The table gives density and lattice parameter a of 10 crystals of the CsCl type that contain gold. These are calculated values, obtained with PET-MAD-S 1.6 in UPET.

| crystal | density (g/cm³) | a (Å) |
|---|---|---|
| CsAu | 7.1 | 4.255 |
| RbAu | 7.0 | 4.069 |
| LaAu | 10.5 | 3.755 |
| YAu | 10.2 | 3.599 |
| AuSn | 12.1 | 3.508 |
| LuAu | 14.5 | 3.493 |
| MgAu | 10.4 | 3.279 |
| ZnAu | 14.0 | 3.148 |
| LiAu | 11.3 | 3.107 |
| BeAu | 13.1 | 2.965 |

CsAu has the largest lattice parameter a in the table, at 4.255 Å. BeAu has the smallest, at 2.965 Å. Sorting by lattice parameter a roughly reverses the order by density. A larger lattice parameter a mostly means a lower density. LuAu and LiAu go against this. LuAu has the larger lattice parameter a (3.493 Å against 3.107 Å), yet its density is higher: 14.5 g/cm³ against 11.3 g/cm³.